**Volume per atom and band gap for a set of crystals that contain bromine**

This table contains 14 crystals that contain bromine together with their volume per atom and band gap, each calculated with GFN1-xTB as implemented in tblite.

```json
[
  {"crystal": "Ag4Br3Cl", "structure": "Pm-3m", "volume per atom (Å³)": 24.37, "band gap (eV)": 1.65},
  {"crystal": "CuAgBr2", "structure": "R3m", "volume per atom (Å³)": 27.72, "band gap (eV)": 2.13},
  {"crystal": "Cu3I2Br", "structure": "Imm2", "volume per atom (Å³)": 27.99, "band gap (eV)": 2.46},
  {"crystal": "CuAgBr2", "structure": "P3m1", "volume per atom (Å³)": 27.71, "band gap (eV)": 2.12},
  {"crystal": "AgBr", "structure": "CsCl type", "volume per atom (Å³)": 22.65, "band gap (eV)": 1.10},
  {"crystal": "NaAg4Br5", "structure": "C2/m", "volume per atom (Å³)": 24.70, "band gap (eV)": 2.12},
  {"crystal": "Ag4BrCl3", "structure": "P-43m", "volume per atom (Å³)": 28.65, "band gap (eV)": 2.64},
  {"crystal": "Ag2BrCl", "structure": "P4/nmm", "volume per atom (Å³)": 23.53, "band gap (eV)": 1.54},
  {"crystal": "Cu4BrCl3", "structure": "P4/mmm", "volume per atom (Å³)": 16.60, "band gap (eV)": 0.31},
  {"crystal": "Ag2IBr", "structure": "Imma", "volume per atom (Å³)": 27.02, "band gap (eV)": 1.57},
  {"crystal": "Cu2BrCl", "structure": "P3m1", "volume per atom (Å³)": 22.62, "band gap (eV)": 1.82},
  {"crystal": "Ag2BrCl", "structure": "P4/mmm", "volume per atom (Å³)": 23.52, "band gap (eV)": 1.56},
  {"crystal": "Ag2IBr", "structure": "P4/nmm", "volume per atom (Å³)": 27.12, "band gap (eV)": 1.62},
  {"crystal": "Ag2Br3", "structure": "R-3c", "volume per atom (Å³)": 27.31, "band gap (eV)": 0.00}
]
```

With some exceptions, the crystals with a larger volume per atom are also those with a larger band gap. Although the volume per atom of Ag2Br3 (27.31 Å³) is larger than that of Cu2BrCl (22.62 Å³), the band gap of Ag2Br3 (0.00 eV) is smaller than that of Cu2BrCl (1.82 eV). With volume per atom values of 27.72 Å³ and 27.31 Å³, CuAgBr2 (R3m) and Ag2Br3 are nearly identical in this respect, yet their band gap values, 2.13 eV and 0.00 eV, differ clearly.